Below are the minimum direct gap and effective electron mass of 6 crystals of space group P-3m1. All values come from rSCAN calculations run in Quantum ESPRESSO. Structures used here come from an earlier relaxation with PBEsol.

| crystal | minimum direct gap (eV) | electron mass (mₑ) |
|---|---|---|
| Y2O3 | 5.3 | 0.788 |
| La2O3 | 4.4 | 0.941 |
| ZnBe2N2 | 4.1 | 0.324 |
| La2SO2 | 3.9 | 0.752 |
| CaBe2N2 | 3.4 | 0.620 |
| Be2CdN2 | 1.9 | 0.227 |

A larger effective electron mass is, as a rule, accompanied by a larger minimum direct gap. Compare La2O3 and Y2O3: the effective electron mass is 0.941 mₑ for La2O3 and 0.788 mₑ for Y2O3, while the minimum direct gap is 4.4 eV and 5.3 eV. So the crystal with the larger effective electron mass here has the smaller minimum direct gap.